**Calculated birefringence and transverse speed of sound of crystals that contain thallium**

For 8 crystals that contain thallium, the table gives the birefringence and transverse speed of sound obtained from PBE calculations in VASP 6.6.1.

| crystal | structure | birefringence, extraordinary less ordinary index | transverse speed of sound (km/s) |
|---|---|---|---|
| TlCl | zinc blende | 0.000 | 0.3 |
| TlCl | rock salt | 0.000 | 1.1 |
| CsTlBr2 | P-3m1 | −0.005 | 1.1 |
| KTiTlF6 | P3m1 | −0.034 | 1.3 |
| K3TlCl4 | Pm-3m | 0.000 | 1.7 |
| CsTlCl2 | P-3m1 | 0.011 | 1.2 |
| TlCl | CsCl type | 0.000 | 1.1 |
| CsTlI2 | P-3m1 | −0.037 | 1.0 |

Across this set, the transverse speed of sound does not follow the birefringence in any clear way.